# Sheets that contain tellurium: electron affinity, ionisation energy and band gap

This table holds electron affinity, ionisation energy and band gap for 10 sheets that contain tellurium, all calculated in VASP 6.6.1 at the PBE+D4 level. These calculations start from structures relaxed with PBE+D3(BJ).

```
crystal               form  electron affinity (eV)  ionisation energy (eV)  band gap (eV)
Bi3SbTe6      single layer                     4.3                    5.24           0.92
Bi2Te2Se      single layer                     4.4                    5.35           0.91
Sb2Te3            2 layers                     4.3                    4.65           0.38
BiSbTe3           2 layers                     4.3                    4.79           0.45
GaTe              3 layers                     4.2                    4.69           0.51
BiSb3Te4Se2   single layer                     4.3                    4.99           0.70
Bi4Te3Se3         2 layers                     4.7                    5.24           0.54
Ga2TeSe           4 layers                     4.1                    4.71           0.65
Bi2Sb2Te3Se3      2 layers                     4.6                    4.99           0.36
CuTe2Cl           2 layers                     4.4                    5.03           0.61
```

Ionisation energy is highest for Bi2Te2Se, at 5.35 eV, and lowest for Sb2Te3, at 4.65 eV. As a rule, the electron affinity is larger in crystals whose ionisation energy is higher. Compare Bi3SbTe6 and Bi2Sb2Te3Se3: ionisation energy is 5.24 eV and 4.99 eV, electron affinity is 4.3 eV and 4.6 eV. So Bi3SbTe6 has the higher ionisation energy but the smaller electron affinity.